**Calculated band gap and maximum atomic spin moment of crystals of space group I4_1/amd**

Calculations with r2SCAN in VASP gave the band gap and maximum atomic spin moment of 7 crystals of space group I4_1/amd. The table below shows the results. All structures were first relaxed with PBE. The values were then calculated on these structures. The mean atomic mass comes from the formula alone, not from the calculations.

```
crystal  mean atomic mass (u)  band gap (eV)  max. spin moment of an atom (μB)
Cu2GeO4                 37.67           0.54                               0.7
LiFeF4                  23.13           2.00                               4.3
LiVO2                   22.47           0.00                               1.7
TmVO4                   47.31           1.38                               1.9
CeVO4                   42.51           0.00                               0.8
VO2                     27.65           0.00                               1.1
LiCoF4                  23.64           0.87                               3.2
```

Most crystals with a larger band gap also show a larger maximum atomic spin moment. The tendency does not hold for Cu2GeO4 and LiVO2. The band gap of Cu2GeO4 is larger: 0.54 eV against 0.00 eV. But its maximum atomic spin moment is smaller: 0.7 μB against 1.7 μB. The 3 crystals that contain lithium have a mean maximum atomic spin moment of 3.1 μB. The others have a mean of 1.1 μB. The maximum atomic spin moment of LiFeF4 is 4.3 μB. This is the largest value in the table. The maximum atomic spin moment of Cu2GeO4 is the smallest, at 0.7 μB.